Quantum ESPRESSO was used with rVV10 to calculate elastic constant C44, elastic constant C12, elastic constant C11 and Young's modulus. The calculations cover 8 crystals of three elements. The table below gives the results.

```
crystal       structure  C44 (GPa)  C12 (GPa)  C11 (GPa)  Young's modulus (GPa)
Li2CdSi         Heusler      42.06         39         45                     43
Li2CdGe         Heusler      36.63         36         46                     45
SrCaTe2          P4/mmm      16.31         32         65                     57
Sc2Ge2Te5         P-3m1      17.33         20         75                     53
SrCaS2           P4/mmm      29.01         44        102                     91
HfPtSi     half-Heusler      74.23        127        210                    156
Ti3TaC4           Pm-3m     182.19        123        546                    467
TaMo3C4           Pm-3m     128.47        155        630                    420
```

In this table, a higher elastic constant C11 tends to go with a higher Young's modulus. The tendency has exceptions. Sc2Ge2Te5 and SrCaTe2 are an example of an exception. Although the elastic constant C11 of Sc2Ge2Te5 is higher, at 75 GPa against 65 GPa, its Young's modulus is lower, at 53 GPa against 57 GPa. For TaMo3C4, the elastic constant C11 is 630 GPa. No other crystal in the table reaches this value. At the other end, Li2CdSi has the lowest elastic constant C11, 45 GPa.